Table of density and volume per atom for crystals that contain phosphorus

For 11 crystals that contain phosphorus, density and volume per atom as calculated with LDA using CP2K. Unlike the other columns, mean atomic mass follows directly from the formula.

| crystal | structure | mean atomic mass (u) | density (g/cm³) | volume per atom (Å³) |
|---|---|---|---|---|
| MgGeP2 | I-42d | 39.7 | 3.074 | 21.46 |
| MgCdSi2P4 | I-4 | 39.6 | 3.216 | 20.45 |
| AsP | R3m | 52.9 | 4.899 | 17.95 |
| Cd2AsP3 | C2 | 65.4 | 4.953 | 21.94 |
| Ga8As5P3 | Amm2 | 64.1 | 5.013 | 21.23 |
| GaIn2AsP2 | I-4m2 | 72.7 | 5.048 | 23.92 |
| GaInAsP | Pm | 72.6 | 5.134 | 23.48 |
| Cd2PI | R3m | 95.7 | 5.288 | 30.04 |
| SbP | P2_1 | 76.4 | 5.443 | 23.30 |
| In6As3P2N | P3m1 | 82.5 | 5.590 | 24.50 |
| GaInP2 | R-3m | 61.6 | 5.660 | 18.08 |

Where mean atomic mass is higher, density is mostly higher as well. GaIn2AsP2 and GaInP2 go against this. GaIn2AsP2 has the higher mean atomic mass (72.7 u against 61.6 u) but a lower density (5.048 g/cm³ against 5.660 g/cm³). GaIn2AsP2 is less dense than GaInP2 despite its heavier atoms, because they take up more room: 23.92 Å³ per atom against 18.08 Å³. GaInP2 has the highest density (5.660 g/cm³), and MgGeP2 has the lowest density (3.074 g/cm³). 4 crystals contain indium. Their mean density is 5.358 g/cm³, that of the others 4.555 g/cm³.